This table gives computed Debye temperature and mean nearest-neighbour distance for 14 crystals that contain rhodium. The calculations used PBEsol as implemented in Quantum ESPRESSO 7.5.

```
crystal        structure  elastic Debye temperature (K)  mean nearest-neighbour distance (Å)
AlCu3Rh2O6          C2/m                         438.54                                 1.87
Fe3RhN             Pm-3m                         517.09                                 2.05
BeRh           CsCl type                         544.76                                 2.39
Al3CoRh2           P-3m1                         540.65                                 2.51
NbRhSi      half-Heusler                         432.13                                 2.53
Al3Rh2Ru           P-3m1                         552.61                                 2.57
ScRhSe      half-Heusler                         308.24                                 2.60
TiRh3         Cu3Au type                         500.46                                 2.69
NbRh3         Cu3Au type                         512.59                                 2.72
TaRh3         Cu3Au type                         473.72                                 2.72
ScRh3         Cu3Au type                         416.12                                 2.74
LiIn2Rh          Heusler                         292.65                                 2.78
Sc3Au2Rh           P-3m1                         249.10                                 2.80
SrRh2        cubic Laves                         285.63                                 2.85
```

- At 552.61 K, Al3Rh2Ru shows the highest Debye temperature of the set. Sc3Au2Rh shows the lowest, with 249.10 K.
- A larger mean nearest-neighbour distance usually goes with a lower Debye temperature in this set.
- Al3Rh2Ru and AlCu3Rh2O6 form an exception. Al3Rh2Ru leads in mean nearest-neighbour distance, with 2.57 Å against 1.87 Å. Its Debye temperature is higher nonetheless, with 552.61 K against 438.54 K.
- The mean nearest-neighbour distance barely separates Al3Rh2Ru (2.57 Å) from ScRhSe (2.60 Å). The Debye temperature does, with 552.61 K against 308.24 K.
- The 3 crystals that contain scandium have a mean Debye temperature of 324.49 K. The remaining crystals average 462.80 K.